Table of Young's modulus, elastic constant C44, maximum zone-centre phonon frequency without LO shift and lattice parameter a for crystals of space group P6_3/mmc that contain platinum

The table contains 6 crystals of space group P6_3/mmc that contain platinum together with their Young's modulus, elastic constant C44, maximum zone-centre phonon frequency without LO shift and lattice parameter a, which were calculated with PET-OMAD-S in UPET 0.3.1.

```
crystal  Young's modulus (GPa)  C44 (GPa)  max. phonon at Γ, no LO shift (cm⁻¹)  a (Å)
Ag3Pt                   128.47      43.64                                 191.0   5.67
Mg3Pt2                   58.43      26.65                                 275.6   4.25
LiMg2Pt                  66.01      23.59                                 433.6   4.41
Mg2CdPt                  54.31      17.79                                 323.4   4.65
Pt2Sb3                   61.48      16.86                                 158.5   4.52
Mg2HgPt                  43.61      15.14                                 330.5   4.66
```

Ag3Pt had the highest Young's modulus of all the crystals, 128.47 GPa, whereas the Young's modulus of Mg2HgPt was the lowest, 43.61 GPa. Crystals with a higher elastic constant C44 tended to have a higher Young's modulus as well. An exception to this was Mg3Pt2: its elastic constant C44 (26.65 GPa) was higher than that of LiMg2Pt (23.59 GPa), but its Young's modulus (58.43 GPa) was lower than that of LiMg2Pt (66.01 GPa).